# Effective hole mass and band gap of crystals of space group Cm

For 11 crystals of space group Cm, the effective hole mass and band gap below were computed with rSCAN using VASP 6.6.1. All structures had been relaxed with PBEsol first. The mean atomic mass is not a calculated result but follows from the formula.

| crystal | mean atomic mass (u) | hole mass (mₑ) | band gap (eV) |
|---|---|---|---|
| AlGa3O6 | 33 | 3.17 | 3.4 |
| LuGa3O6 | 48 | 1.14 | 2.9 |
| GdGa3O6 | 46 | 1.50 | 2.8 |
| Al3Ga3InP7 | 44 | 0.32 | 1.8 |
| AlGa2AsP2 | 51 | 0.26 | 1.8 |
| AlGa3In2AsP5 | 58 | 0.27 | 1.4 |
| Ga2AsP | 61 | 0.22 | 1.4 |
| Al3Ga3InAs7 | 66 | 0.19 | 1.3 |
| AlGa3In2As3P3 | 65 | 0.22 | 1.2 |
| Al3Ga3InSb7 | 90 | 0.13 | 0.9 |
| AlGa2P2N | 40 | 0.48 | 0.7 |

The effective hole mass is largest for AlGa3O6, at 3.17 mₑ, and smallest for Al3Ga3InSb7, at 0.13 mₑ. Where the effective hole mass is larger, the mean atomic mass tends to be lower.

The trend fails for LuGa3O6 against Al3Ga3InP7. With the larger effective hole mass (1.14 mₑ against 0.32 mₑ), LuGa3O6 has the higher mean atomic mass (48 u against 44 u). The 3 crystals that contain oxygen have a mean effective hole mass of 1.94 mₑ, the others one of 0.26 mₑ. In the series Al3Ga3InP7 0.32 mₑ, Al3Ga3InAs7 0.19 mₑ, Al3Ga3InSb7 0.13 mₑ, one element moves down its group and the effective hole mass falls at each step. Calculations of this kind leave open whether all these crystals can be made. Some are known only on paper.